## Poisson's ratio and basal-plane thermal expansion coefficient at 300 K for crystals that contain caesium

The table lists Poisson's ratio and basal-plane thermal expansion coefficient at 300 K for 7 crystals that contain caesium, calculated with PET-OMAD-S in UPET.

| crystal | structure | Poisson's ratio | basal-plane thermal expansion coefficient at 300 K (×10⁻⁶/K) |
|---|---|---|---|
| CsYS2 | R-3m | 0.2515 | 10.33 |
| CsBiS2 | R-3m | 0.2550 | 21.12 |
| CsLiSe | P4/nmm | 0.2243 | 32.26 |
| CsInSe2 | I4/mcm | 0.2584 | 33.46 |
| Cs2HgO2 | I4/mmm | 0.3190 | 38.91 |
| Cs2PdC2 | P-3m1 | 0.3384 | 41.09 |
| Cs2HgSnTe4 | I-42m | 0.2675 | 48.03 |

Of the crystals listed, Cs2PdC2 has the highest Poisson's ratio and CsLiSe the lowest. As a tendency, Poisson's ratio is higher in crystals whose basal-plane thermal expansion coefficient at 300 K is larger. The tendency does not hold for CsLiSe and CsYS2. Although the basal-plane thermal expansion coefficient at 300 K of CsLiSe (32.26 ×10⁻⁶/K) is larger than that of CsYS2 (10.33 ×10⁻⁶/K), its Poisson's ratio (0.2243) is lower than that of CsYS2 (0.2515).